**On the band gap and effective electron mass of sheets that contain gallium**

For 6 sheets that contain gallium, band gap and effective electron mass were calculated with PBEsol in Quantum ESPRESSO and are tabulated below.

```
crystal      band gap (eV)  electron mass (mₑ)
GaBCO                 1.35                 0.5
Al2GaIn3O6            0.90                 1.5
Al2GaIn3S6            2.12                 0.5
GaN                   2.34                 0.2
GaSBr                 1.44                 0.7
Al2GaIn3Se6           1.73                 0.2
```

Where the effective electron mass is larger, the band gap is usually smaller. This does not hold for Al2GaIn3S6 and Al2GaIn3Se6. Although Al2GaIn3S6 has the larger effective electron mass (0.5 mₑ against 0.2 mₑ), its band gap of 2.12 eV is larger than the 1.73 eV of Al2GaIn3Se6. The largest band gap belongs to GaN (2.34 eV), the smallest to Al2GaIn3O6 (0.90 eV).